Table of maximum atomic spin moment and maximum gap near the Fermi level for bismuth-doped crystals

Listed are 6 bismuth-doped crystals with their maximum atomic spin moment and maximum gap near the Fermi level, all calculated with PBEsol as implemented in GPAW 26.7.0. The crystal structures were relaxed beforehand with PBE.

| crystal | crystal structure | defect | max. spin moment of an atom (μB) | max. gap near the Fermi level (eV) |
|---|---|---|---|---|
| ZrHfO4 | I-4m2 | Bi-doped, cell of 30 atoms | 0.174 | 2.4 |
| HfGeO4 | P6_3mc | Bi-doped, cell of 36 atoms | 0.156 | 3.4 |
| SiGeO4 | P2_1/c | Bi-doped, cell of 48 atoms | 0.212 | 1.2 |
| MgTe | zinc blende | Bi-doped, cell of 32 atoms | 0.195 | 1.5 |
| MgF2 | Imma | Bi-doped, cell of 24 atoms | 0.323 | 3.9 |
| Si2GeO6 | C2 | Bi-doped, cell of 36 atoms | 0.141 | 3.1 |

The maximum gaps near the Fermi level span 1.2 eV (Bi-doped SiGeO4) to 3.9 eV (Bi-doped MgF2). The maximum gap near the Fermi level and the maximum atomic spin moment show no clear relation in this table.